Below are the effective electron mass, band gap and effective hole mass of 7 sheets that contain gallium. Each value was computed with LDA in GPAW 26.7.0. Before these calculations, the structures had been relaxed with a different method, r2SCAN+D3(BJ).

| crystal | form | electron mass (mₑ) | band gap (eV) | hole mass (mₑ) |
|---|---|---|---|---|
| Ga4TeSeS2 | 2 layers | 0.174 | 0.9 | 0.204 |
| GaSe | 2 layers | 0.134 | 1.4 | 2.302 |
| Ga4Se3S | 2 layers | 0.156 | 1.5 | 2.504 |
| Ga2SeS | 3 layers | 0.167 | 1.3 | 3.110 |
| GaInSe2 | single layer | 0.148 | 1.4 | 3.115 |
| GaInS2 | single layer | 0.206 | 1.8 | 3.329 |
| GaS | 2 layers | 0.516 | 2.0 | 3.949 |

There is a general tendency for the effective hole mass to be larger where the band gap is larger. The tendency does not hold for GaSe and Ga2SeS. The band gap of GaSe, 1.4 eV, is larger than that of Ga2SeS, 1.3 eV, but its effective hole mass, 2.302 mₑ, is smaller than the 3.110 mₑ of Ga2SeS.